# Results for crystals of three elements: band gaps

For 14 crystals of three elements, band gaps were calculated with PBE+U in Quantum ESPRESSO. The table sums up what came out. Structural relaxation was done separately and earlier, with PBEsol. The mean atomic mass in the table is not a calculated result. It follows directly from the formula.

```
crystal,band gap (eV),mean atomic mass (u)
MnCdTe2 (P3m1),0.91,105.64
FeSeS (P2_12_12),0.92,55.63
Cu4BrN (P-43m),1.06,58.02
Cu4NCl (P-43m),1.18,50.61
TiSiO4 (Cmmm),1.46,23.32
AlCuSe2 (I-42d),1.50,62.12
Zn4Se3S (P-43m),1.60,66.31
Zn2SeS (P-4m2),1.76,60.45
MgZnO2 (P-4m2),2.27,30.42
CdTiO3 (Imma),2.29,41.65
HfCdO3 (R3c),2.52,67.78
CdTiO3 (R3c),2.66,41.65
YCuO2 (R-3m),3.15,46.11
Hf2GeO6 (C2),4.04,58.40
```

The largest band gap in the table belongs to Hf2GeO6, at 4.04 eV, and the smallest to MnCdTe2, at 0.91 eV. Knowing the band gap of a crystal here tells you little about its mean atomic mass.

For MnCdTe2 and FeSeS the band gap is almost equal (0.91 eV vs. 0.92 eV), whereas the mean atomic mass is clearly different (105.64 u vs. 55.63 u). Averaged over the 7 crystals that contain oxygen, the band gap is 2.63 eV. The others average 1.28 eV.